**Table of density of states near the Fermi level and work function for films that contain niobium**

We calculated the density of states near the Fermi level and work function of 14 films that contain niobium with PBEsol in VASP. The table collects the results.

| crystal | crystal structure | film | DOS within 0.2 eV of the Fermi level (states/eV per atom) | work function (eV) |
|---|---|---|---|---|
| ZrTi2NbN4(11-20) | R3m | 6.1 Å | 0.53 | 3.2 |
| Nb2C(10-10) | CdI2 type | 13.5 Å | 0.66 | 3.3 |
| NbC(001) | rock salt | 4.4 Å | 0.36 | 3.4 |
| ZrNb3N4(10-10) | – | 10 Å, Zr at the surface | 0.36 | 3.5 |
| ZrNbCN(11-20) | P3m1 | 4.7 Å | 0.74 | 3.6 |
| HfNbCN(11-20) | R3m | 4.8 Å | 0.44 | 3.8 |
| TiNbC2(11-20) | R-3m | 7.7 Å | 0.35 | 3.9 |
| NbVCN(11-20) | P3m1 | 4.3 Å | 0.78 | 4.0 |
| NbVSi4(0001) | – | 9 Å, V at the surface | 0.75 | 4.2 |
| NbCu(11-20) | NiAs type | 4.0 Å | 1.05 | 4.2 |
| TiNbAl6(010) | C2/m | 7.6 Å | 0.63 | 4.4 |
| Ta3Nb2V(010) | – | 14 Å, V at the surface | 1.50 | 4.6 |
| NbWMo(110) | – | 9 Å, Nb at the surface | 0.78 | 4.7 |
| NbW2Mo2(010) | Fmm2 | 9.0 Å | 0.83 | 4.7 |

The crystals with a higher density of states near the Fermi level mostly also have a larger work function. Against this tendency, Nb2C(10-10) has a higher density of states near the Fermi level than TiNbC2(11-20) (0.66 states/eV per atom and 0.35 states/eV per atom) and still a smaller work function (3.3 eV and 3.9 eV). The same holds for NbVCN(11-20) and TiNbAl6(010): although the density of states near the Fermi level of NbVCN(11-20) (0.78 states/eV per atom) is higher than that of TiNbAl6(010) (0.63 states/eV per atom), the work function of NbVCN(11-20) (4.0 eV) is smaller than that of TiNbAl6(010) (4.4 eV). Crystals that contain zirconium (3 in the table) average 3.4 eV in work function, the others 4.1 eV.